The table lists the Poisson's ratio and Young's modulus of 12 crystals of three elements, calculated with r2SCAN+D3(BJ)-ATM in the unnamed plane-wave code.

| crystal | Poisson's ratio | Young's modulus (GPa) |
|---|---|---|
| Au2BrF (I4_1md) | 0.4022 | 14.80 |
| K2PdC2 (P-3m1) | 0.3146 | 43.59 |
| SnSiO4 (F-43m) | 0.4041 | 67.62 |
| In2SbP (P-4m2) | 0.2927 | 69.53 |
| LiAuO (I4/mmm) | 0.3538 | 71.67 |
| La3Te2S (I4/mmm) | 0.2953 | 77.77 |
| Zn2SeS (P-4m2) | 0.3065 | 85.60 |
| LaGaAu (P6_3/mmc) | 0.2948 | 100.74 |
| GaAlAs2 (P-4m2) | 0.2469 | 116.02 |
| Ge3Sn3N8 (R-3m) | 0.2262 | 350.90 |
| Si3SnO8 (Immm) | 0.2539 | 409.69 |
| Hf3MoN4 (Cmmm) | 0.2554 | 426.41 |

In most of the table, where the Poisson's ratio is higher, the Young's modulus is lower. The tendency does not hold for Zn2SeS and In2SbP. The Poisson's ratio of Zn2SeS, 0.3065, is higher than that of In2SbP, 0.2927, but its Young's modulus, 85.60 GPa, is higher than the 69.53 GPa of In2SbP. Of the crystals listed, SnSiO4 has the highest Poisson's ratio, 0.4041, and Ge3Sn3N8 has the lowest, 0.2262. Of the crystals in the table, 3 contain gold. Their mean Poisson's ratio is 0.3503, against 0.2884 for the remaining crystals.